The change in volume per atom and distance to the site's neighbours of point defects in crystals that contain cadmium from calculation

I ran PBE calculations in VASP 6.6.1 for 7 point defects in crystals that contain cadmium, and the table gives their change in volume per atom and distance to the site's neighbours.

\begin{tabular}{lrrrr}
\hline
crystal & crystal structure & defect & change in volume (\%) & mean distance to neighbours (Å) \\
\hline
CdPd5Se & P4/mmm & Al-doped, cell of 28 atoms & -1.173 & 2.7969 \\
Zn4CdTeS4 & R3m & Ga-doped, cell of 30 atoms & 1.429 & 2.6123 \\
Zn2CdS3 & P3m1 & 3.7\% As & 0.484 & 2.4790 \\
Mg2ZnCd3Te6 & C222 & In-doped, cell of 24 atoms & 1.582 & 2.9623 \\
CdHg6Te5Se2 & R3m & 20\% Sb & -0.809 & 2.8374 \\
ZnCdO2 & P3m1 & Sn-doped, cell of 48 atoms & 0.392 & 2.1074 \\
Mg2ZnCdO4 & P4mm & Cl-doped, cell of 32 atoms & 9.532 & 2.6353 \\
\hline
\end{tabular}

Of the crystals in the table, In-doped Mg2ZnCd3Te6 has the largest distance to the site's neighbours, at 2.9623 Å, and Sn-doped ZnCdO2 has the smallest distance to the site's neighbours, at 2.1074 Å. I see no clear connection between the change in volume per atom and the distance to the site's neighbours of these crystals. For the crystals that contain tellurium, 3 in all, the mean distance to the site's neighbours comes to 2.8040 Å, against 2.5046 Å for the remaining ones.